**Table of elastic constant C13, shear modulus, density and Poisson's ratio, crystals of space group R3m that contain silver**

This table holds calculated elastic constant C13, shear modulus, density and Poisson's ratio for 11 crystals of space group R3m that contain silver. The calculations used MACE-MPA-0 as implemented in MACE.

| crystal | C13 (GPa) | shear modulus (GPa) | density (g/cm³) | Poisson's ratio |
|---|---|---|---|---|
| Cu3AgPt | 87.88 | 50 | 11.6 | 0.34 |
| NiCu2Ag | 75.13 | 45 | 9.1 | 0.34 |
| NiAg2Ru | 73.09 | 48 | 10.3 | 0.34 |
| Al2NiAg | 72.62 | 34 | 6.1 | 0.35 |
| CoNi3Ag4 | 69.57 | 46 | 9.5 | 0.34 |
| Al3NiAg | 69.30 | 32 | 5.4 | 0.35 |
| AlCu2Ag | 65.98 | 36 | 7.5 | 0.34 |
| AlCu2Ag2 | 64.78 | 31 | 8.1 | 0.35 |
| Cd2AgAuSb2 | 57.41 | 10 | 8.7 | 0.43 |
| La2AgIrSb2 | 52.99 | 24 | 8.2 | 0.34 |
| Li2Ag | 13.91 | 9 | 3.8 | 0.37 |

A higher density mostly goes with a higher shear modulus in this table. Cd2AgAuSb2 has a higher density than Al2NiAg (8.7 g/cm³ against 6.1 g/cm³). Its shear modulus is nevertheless lower: 10 GPa against 34 GPa.